# Elastic constant C13, elastic constant C33, elastic constant C12 and formation energy for a set of crystals of space group P4/mmm

This table holds calculated elastic constant C13, elastic constant C33, elastic constant C12 and formation energy for 10 crystals of space group P4/mmm. The method is PET-OMAD-S, the program UPET.

```
crystal     C13 (GPa)  C33 (GPa)  C12 (GPa)  formation energy (eV/atom)
TiTaW2         179.30     263.45     170.58                       0.001
Ta3Si5         157.71     210.90     271.75                      -0.047
Nb2CuRu        170.47     189.13     145.88                      -0.003
AlCuAg2        107.59     136.65     109.15                      -0.065
Al7Ga           61.94     110.87      53.07                       0.006
NaSc2HgTe4      31.23     110.02      19.86                      -0.824
KN3             11.74      87.15       6.73                      -0.243
Li2InAs         33.65      44.19      42.11                      -0.378
Cs2InAuCl6      17.18      33.73      20.14                      -1.300
Li6MgZn         18.93      22.86       3.67                      -0.047
```

Elastic constant C13 and formation energy tend to rise together, with a higher elastic constant C13 mostly paired with a higher formation energy. One exception is Ta3Si5. Its elastic constant C13 is higher than that of Al7Ga, 157.71 GPa against 61.94 GPa, but its formation energy is lower, -0.047 eV/atom against 0.006 eV/atom.

NaSc2HgTe4 and KN3 also run against the tendency, since the elastic constant C13 is higher for NaSc2HgTe4 (31.23 GPa against 11.74 GPa) but the formation energy of NaSc2HgTe4 (-0.824 eV/atom) is lower than that of KN3 (-0.243 eV/atom). At 0.006 eV/atom, the formation energy of Al7Ga is the highest in the table. At -1.300 eV/atom, that of Cs2InAuCl6 is the lowest.